What you see in the table are the maximum zone-centre phonon frequency without LO shift and mean nearest-neighbour distance of 17 crystals of two elements, calculated with SevenNet-0 using SevenNet. The mean atomic mass is not a calculated result. It follows directly from the formula.

| crystal | structure | max. phonon at Γ, no LO shift (cm⁻¹) | mean atomic mass (u) | mean nearest-neighbour distance (Å) |
|---|---|---|---|---|
| YAl3 | Fm-3m | 266.65 | 42.5 | 2.92 |
| LuPd3 | Cu3Au type | 149.84 | 123.6 | 2.89 |
| TiNb7 | P2/m | 154.44 | 87.3 | 2.82 |
| Mo3Sn | P6_3/mmc | 201.97 | 101.6 | 2.75 |
| NbMo2 | Fmmm | 197.90 | 94.9 | 2.71 |
| CdSe | wurtzite | 167.11 | 95.7 | 2.69 |
| CoAg3 | Cmmm | 212.01 | 95.6 | 2.65 |
| Mg3P2 | Pn-3m | 323.46 | 27.0 | 2.62 |
| GaCu3 | Cu3Au type | 199.60 | 65.1 | 2.61 |
| Ga2Pt | antifluorite | 135.43 | 111.5 | 2.60 |
| In3Cu5 | P-6m2 | 210.93 | 82.8 | 2.56 |
| CeO | rock salt | 248.62 | 78.1 | 2.49 |
| CoNi | P4/mmm | 265.08 | 58.8 | 2.46 |
| ZrO2 | P4_2/mnm | 715.08 | 41.1 | 2.13 |
| HfN | zinc blende | 308.77 | 96.2 | 2.13 |
| ZnO | P4_2/mmc | 556.35 | 40.7 | 2.02 |
| VO2 | rutile | 583.13 | 27.6 | 1.94 |

If you scan the maximum zone-centre phonon frequency without LO shift column, the top value belongs to ZrO2 with 715.08 cm⁻¹ and the bottom value to Ga2Pt with 135.43 cm⁻¹. Roughly speaking, the crystals with the higher mean atomic mass are the ones with the lower maximum zone-centre phonon frequency without LO shift, though there are exceptions.

HfN and GaCu3 go against the trend. HfN has the higher mean atomic mass of the two (96.2 u versus 65.1 u), but its maximum zone-centre phonon frequency without LO shift of 308.77 cm⁻¹ is higher than the 199.60 cm⁻¹ we get for GaCu3. If we split the table, the 4 crystals that contain oxygen average 525.80 cm⁻¹ in maximum zone-centre phonon frequency without LO shift, and the others average 214.86 cm⁻¹.